For 6 films that contain caesium, the table gives the band gap and electron affinity as obtained from SCAN calculations carried out with VASP 6.6.1. The geometries entering these calculations come from an earlier relaxation with PBEsol.

```
crystal,crystal structure,film,band gap (eV),electron affinity (eV)
CsI(110),rock salt,5.4 Å,4.49,1.12
CsBr(110),CsCl type,12.0 Å,4.72,0.75
Cs2ZrI6(111),Fm-3m,13.3 Å,2.17,3.67
CsCNO(100),Pnma,11.7 Å,4.96,1.16
CsVBr3(11-20),P6_3/mmc,7.5 Å,1.74,2.13
CsI3(010),Pnma,10.2 Å,2.06,3.75
```

The band gap and the electron affinity run roughly against each other: a larger band gap usually comes with a smaller electron affinity. An exception is found in Cs2ZrI6(111) and CsVBr3(11-20), where the crystal with the larger band gap, Cs2ZrI6(111) (2.17 eV against 1.74 eV), has the larger electron affinity, 3.67 eV against 2.13 eV.